## Calculated volume per atom and density of crystals of the CdI2 type

For 10 crystals of the CdI2 type I ran PBEsol calculations in GPAW. The table shows the resulting volume per atom and density.

```
crystal	volume per atom (Å³)	density (g/cm³)
TiSe2	20.64	5.519
TaS2	18.62	7.285
TaSe2	21.20	8.848
ZrSe2	24.87	5.546
HfS2	22.13	6.068
SnSe2	26.13	5.860
PtSe2	19.83	9.854
PdTe2	23.81	8.407
MgBr2	27.81	3.664
GeI2	35.01	5.161
```

PtSe2 has the highest density in the table at 9.854 g/cm³, and MgBr2 has the lowest density at 3.664 g/cm³. As a rough trend, the entries with a larger volume per atom have a lower density. It doesn't hold for every pair. For PdTe2 I get a volume per atom of 23.81 Å³ and a density of 8.407 g/cm³, for TiSe2 a volume per atom of 20.64 Å³ and a density of 5.519 g/cm³, so PdTe2 has the larger volume per atom but its density is higher. I would explain the higher density of PdTe2 by its heavier atoms. They average 120.5 u, compared with 68.6 u in TiSe2, which outweighs the larger volume per atom. I also see this with TaSe2 compared to TaS2. The volume per atom of TaSe2 is larger, 21.20 Å³ against 18.62 Å³, while its density is higher, 8.848 g/cm³ against 7.285 g/cm³. The mean atomic mass explains it. For TaSe2 it is 113.0 u, compared with 81.7 u for TaS2, and that more than makes up for the larger volume per atom of TaSe2.